## Young's modulus and mean nearest-neighbour distance of crystals of space group C2/m

This table covers 9 crystals of space group C2/m. It shows Young's modulus and mean nearest-neighbour distance. Each value is an r2SCAN+D3(BJ) result from the unnamed code.

```
crystal,Young's modulus (GPa),mean nearest-neighbour distance (Å)
Al2Ga3InN6,376,2.040
Sc4AlGaN6,374,2.133
NbMoS4,84,2.418
P2Te3,59,2.754
HfPtS4,50,2.438
SbAsTe3,49,2.895
ZnCdCl4,32,2.497
Hg3Bi2S2Cl8,31,2.586
CdHgCl4,22,2.649
```

Compare the two ends. SbAsTe3 shows the largest mean nearest-neighbour distance, 2.895 Å. Al2Ga3InN6 shows the smallest mean nearest-neighbour distance, 2.040 Å. Look at mean nearest-neighbour distance and Young's modulus side by side. A larger mean nearest-neighbour distance usually comes with a lower Young's modulus. One exception is P2Te3 compared with ZnCdCl4. The mean nearest-neighbour distance of P2Te3 is larger (2.754 Å against 2.497 Å). Its Young's modulus, 59 GPa, is still higher than the 32 GPa of ZnCdCl4. The same happens with SbAsTe3 and Hg3Bi2S2Cl8. Here SbAsTe3 has a larger mean nearest-neighbour distance (2.895 Å, compared with 2.586 Å for Hg3Bi2S2Cl8). Its Young's modulus, however, is higher. The values are 49 GPa for SbAsTe3 and 31 GPa for Hg3Bi2S2Cl8.